Maximum gap near the Fermi level and defect formation energy for a set of lithium vacancies

Below are 6 lithium vacancies with their maximum gap near the Fermi level and defect formation energy, as calculated using SIESTA with PBE.

| crystal | crystal structure | defect | max. gap near the Fermi level (eV) | defect formation energy (eV) |
|---|---|---|---|---|
| LiNbF6 | R-3 | Li vacancy, cell of 31 atoms | 5.142 | 7.79 |
| LiTaO3 | R3c | Li vacancy, cell of 39 atoms | 3.386 | 5.01 |
| LiBr | rock salt | Li vacancy, cell of 53 atoms | 5.007 | 4.16 |
| LiAgO | P-42m | Li vacancy, cell of 23 atoms | 0.890 | 3.05 |
| Li16Nb2N8O | R-3 | Li vacancy (next to 6 Li, 3 N and 1 O), cell of 26 atoms | 3.543 | 2.57 |
| K4Li2AsP | Amm2 | Li vacancy, −3% biaxial strain in the (001) plane, cell of 31 atoms | 0.399 | 1.60 |

Where maximum gap near the Fermi level is larger, defect formation energy is usually higher too. Compare the Li vacancy in LiBr with the Li vacancy in LiTaO3. The maximum gap near the Fermi level of the Li vacancy in LiBr is larger (5.007 eV against 3.386 eV), yet its defect formation energy (4.16 eV) is lower than that of the Li vacancy in LiTaO3 (5.01 eV).